Crystals that contain tungsten: elastic constant C13, Fermi velocity and elastic constant C33

VASP was used to calculate the elastic constant C13, Fermi velocity and elastic constant C33 of 6 crystals that contain tungsten with PBE, and the results were entered in the table.

| crystal | structure | C13 (GPa) | mean Fermi velocity (×10⁵ m/s) | C33 (GPa) |
|---|---|---|---|---|
| HfWC | P3m1 | 134 | 2.21 | 457 |
| ZrWGe | P3m1 | 127 | 3.59 | 228 |
| RhW | P4/mmm | 192 | 7.30 | 493 |
| TiWN | P3m1 | 181 | 5.22 | 440 |
| TiWC | P3m1 | 125 | 2.19 | 460 |
| TiWSi2 | P-6m2 | 145 | 4.43 | 321 |

No crystal in the table exceeded RhW in Fermi velocity, which came to 7.30 ×10⁵ m/s, and none fell below TiWC, at 2.19 ×10⁵ m/s. Crystals with a higher Fermi velocity tended to have a higher elastic constant C13 as well. An exception was ZrWGe: its Fermi velocity of 3.59 ×10⁵ m/s was higher than the 2.21 ×10⁵ m/s of HfWC, yet its elastic constant C13, 127 GPa, was lower than that of HfWC, 134 GPa.